### Calculated distance to the site's neighbours and change in volume per atom of point defects in crystals that contain tellurium

The table gives distance to the site's neighbours and change in volume per atom for 11 point defects in crystals that contain tellurium, calculated with SevenNet-l3i5+D3(BJ) in SevenNet 0.13.0.

| crystal | crystal structure | defect | mean distance to neighbours (Å) | change in volume (%) |
|---|---|---|---|---|
| In4TeSe2S | P3m1 | 25% P | 2.5369 | -0.774 |
| Li2ZrTeO6 | R3 | Nb-doped, cell of 40 atoms | 2.0112 | 0.659 |
| RbCuTe | P4/nmm | 25% Zn, +1% biaxial strain in the (001) plane | 2.7556 | 2.017 |
| Sb2Te3 | R-3m | Cr-doped, cell of 35 atoms | 2.7813 | -1.653 |
| WMoTe2S2 | P3m1 | 25% P | 2.4433 | -1.014 |
| Bi4Te3S3 | R3m | Cl-doped, cell of 30 atoms | 3.1059 | 1.198 |
| Ga2In2TeSe3 | P3m1 | 8.33% P | 2.4832 | -0.577 |
| W4Te3Se5 | P3m1 | I-doped, cell of 36 atoms | 2.7237 | 0.631 |
| MoTeSe | P6_3mc | Sb-doped, +1% biaxial strain in the (0001) plane, cell of 24 atoms | 2.6948 | 0.594 |
| Te | P3_121 | As-doped, cell of 27 atoms | 2.9382 | -4.610 |
| HgCdTe2 | R3m | Ga-doped, cell of 28 atoms | 2.6707 | -1.086 |

There is no clear relation between the distance to the site's neighbours and the change in volume per atom in this table. RbCuTe with 25% Zn (2.7556 Å) and Cr-doped Sb2Te3 (2.7813 Å) are close in distance to the site's neighbours, yet their change in volume per atom values, 2.017 % and -1.653 %, differ clearly. The smallest change in volume per atom is that of As-doped Te, -4.610 %. The largest is that of RbCuTe with 25% Zn, 2.017 %.